# Table of density and lattice parameter a for crystals of space group P3m1 that contain arsenic

The table lists the density and lattice parameter a of 17 crystals of space group P3m1 that contain arsenic, calculated with rVV10 in the unnamed plane-wave code.

| crystal | density (g/cm³) | a (Å) |
|---|---|---|
| Bi5AsTe3Se3 | 7.46 | 4.3450 |
| AlGaSbAs | 4.45 | 4.2458 |
| Ge2As2Te5 | 5.89 | 4.2191 |
| SbAs5Te7Se2 | 5.91 | 4.1404 |
| AsTeI | 5.55 | 4.1315 |
| SnAsBr | 5.17 | 4.1277 |
| Ga2AsI | 4.35 | 4.1025 |
| Mn2AsBr | 4.67 | 4.0025 |
| Al2InAs3 | 4.70 | 3.8733 |
| VGe2AsS5 | 3.97 | 3.7263 |
| AlBAs2 | 4.33 | 3.5959 |
| AlB2As3 | 4.23 | 3.4091 |
| Al5InAsN5 | 4.12 | 3.2765 |
| Ga3Sb2As3N4 | 5.57 | 3.2150 |
| Al5GaAsN5 | 3.69 | 3.1172 |
| AlBAsN | 3.75 | 3.0629 |
| AlB5As2N4 | 3.51 | 2.7259 |

The density mostly follows the lattice parameter a, being higher in crystals whose lattice parameter a is larger. Against this, Ga2AsI has a larger lattice parameter a than Ga3Sb2As3N4 (4.1025 Å against 3.2150 Å) but a lower density (4.35 g/cm³ against 5.57 g/cm³). Crystals that contain nitrogen (5 in the table) average 3.0795 Å in lattice parameter a, the remaining ones 3.9933 Å.